Here are calculated values for 8 sheets that contain sulfur, covering effective hole mass, band gap and electron affinity, obtained with LDA using SIESTA. These calculations start from structures that had already been relaxed with r2SCAN+D3(BJ).

| crystal | form | hole mass (mₑ) | band gap (eV) | electron affinity (eV) |
|---|---|---|---|---|
| Sb4Se3S3 | 2 layers | 0.901 | 0.9 | 4.6 |
| PtSn2S6 | 2 layers | 0.498 | 1.4 | 5.1 |
| ZrHfTiS6 | single layer | 0.201 | 0.7 | 5.6 |
| WMoSe2S2 | 3 layers | 0.918 | 1.0 | 4.3 |
| In2SeS | 2 layers | 3.295 | 1.1 | 4.8 |
| ZrS2 | 3 layers | 0.251 | 1.0 | 5.5 |
| Pt2Sn3S10 | 2 layers | 1.218 | 1.4 | 5.1 |
| HfSeS | 3 layers | 0.175 | 0.5 | 5.4 |

As a rough rule in this table, the band gap is larger for crystals whose effective hole mass is larger, although not every pair follows it. This does not hold for WMoSe2S2 and PtSn2S6: the effective hole mass of WMoSe2S2 is larger (0.918 mₑ compared with 0.498 mₑ), but its band gap is smaller, 1.0 eV against 1.4 eV.